Computed values of lattice parameter b, band gap and formation energy for crystals of space group P2_1/m that contain sulfur

We start with 7 crystals of space group P2_1/m that contain sulfur. Their lattice parameter b, band gap and formation energy were calculated with PBE in Quantum ESPRESSO, and the table shows the results. Do not mistake the mean atomic mass for a computed property, because it comes straight from the formula of each crystal.

| crystal | b (Å) | band gap (eV) | mean atomic mass (u) | formation energy (eV/atom) |
|---|---|---|---|---|
| Sn3S2 | 4.067 | 0.000 | 84 | -0.19 |
| SrSO3 | 5.332 | 4.484 | 34 | -2.15 |
| PbSO3 | 5.420 | 3.185 | 57 | -1.28 |
| ZrTiS4 | 3.733 | 0.625 | 45 | -1.34 |
| LaLuS3 | 4.252 | 1.905 | 82 | -2.04 |
| Cd2SnS3 | 3.986 | 0.164 | 73 | -0.49 |
| Cs2Na2TeS | 5.093 | 2.051 | 79 | -1.04 |

Crystals with a larger band gap tend to have a larger lattice parameter b as well, although the trend is not strict. One exception is worth pointing out: ZrTiS4 has a larger band gap than Sn3S2 (0.625 eV against 0.000 eV), but its lattice parameter b is smaller, 3.733 Å compared with 4.067 Å. The lattice parameter b ranges from 3.733 Å for ZrTiS4 up to 5.420 Å for PbSO3.